## Linear thermal expansion coefficient at 300 K, volume per atom and bulk modulus computed for crystals of space group P-43m that contain antimony

For 14 crystals of space group P-43m that contain antimony, the linear thermal expansion coefficient at 300 K, volume per atom and bulk modulus were calculated with PBEsol in VASP and are given in the table.

```json
[
  {"crystal": "GaIn3Sb4", "linear thermal expansion at 300 K (×10⁻⁶/K)": 6, "volume per atom (Å³)": 33.1, "bulk modulus (GPa)": 45},
  {"crystal": "In4Sb3P", "linear thermal expansion at 300 K (×10⁻⁶/K)": 5, "volume per atom (Å³)": 32.1, "bulk modulus (GPa)": 48},
  {"crystal": "In4SbAs3", "linear thermal expansion at 300 K (×10⁻⁶/K)": 5, "volume per atom (Å³)": 29.8, "bulk modulus (GPa)": 52},
  {"crystal": "Al3GaSb4", "linear thermal expansion at 300 K (×10⁻⁶/K)": 5, "volume per atom (Å³)": 29.2, "bulk modulus (GPa)": 53},
  {"crystal": "Ga4Sb3As", "linear thermal expansion at 300 K (×10⁻⁶/K)": 6, "volume per atom (Å³)": 27.0, "bulk modulus (GPa)": 55},
  {"crystal": "Ga4Sb3P", "linear thermal expansion at 300 K (×10⁻⁶/K)": 6, "volume per atom (Å³)": 26.3, "bulk modulus (GPa)": 58},
  {"crystal": "Mg4NiAg3Sb4", "linear thermal expansion at 300 K (×10⁻⁶/K)": 15, "volume per atom (Å³)": 21.3, "bulk modulus (GPa)": 72},
  {"crystal": "Mg4Ag3PdSb4", "linear thermal expansion at 300 K (×10⁻⁶/K)": 15, "volume per atom (Å³)": 22.0, "bulk modulus (GPa)": 72},
  {"crystal": "Mg4AgPd3Sb4", "linear thermal expansion at 300 K (×10⁻⁶/K)": 13, "volume per atom (Å³)": 21.0, "bulk modulus (GPa)": 83},
  {"crystal": "Mg4Ni3AgSb4", "linear thermal expansion at 300 K (×10⁻⁶/K)": 14, "volume per atom (Å³)": 19.1, "bulk modulus (GPa)": 85},
  {"crystal": "Sc4Ni3PdSb4", "linear thermal expansion at 300 K (×10⁻⁶/K)": 10, "volume per atom (Å³)": 19.0, "bulk modulus (GPa)": 114},
  {"crystal": "Y3ScPt4Sb4", "linear thermal expansion at 300 K (×10⁻⁶/K)": 9, "volume per atom (Å³)": 22.6, "bulk modulus (GPa)": 114},
  {"crystal": "Nb3VFe4Sb4", "linear thermal expansion at 300 K (×10⁻⁶/K)": 7, "volume per atom (Å³)": 16.7, "bulk modulus (GPa)": 182},
  {"crystal": "Ta3NbRu4Sb4", "linear thermal expansion at 300 K (×10⁻⁶/K)": 6, "volume per atom (Å³)": 19.1, "bulk modulus (GPa)": 193}
]
```

Ta3NbRu4Sb4 has the highest bulk modulus of the table, 193 GPa, and GaIn3Sb4 the lowest, 45 GPa. Crystals with a larger volume per atom tend to have a lower bulk modulus. Y3ScPt4Sb4 does not follow this tendency. Compared with Mg4AgPd3Sb4, it has the larger volume per atom (22.6 Å³ against 21.0 Å³), but the higher bulk modulus (114 GPa against 83 GPa). Despite almost equal values of volume per atom, 19.0 Å³ for Sc4Ni3PdSb4 and 19.1 Å³ for Ta3NbRu4Sb4, the bulk modulus is 114 GPa for the one and 193 GPa for the other.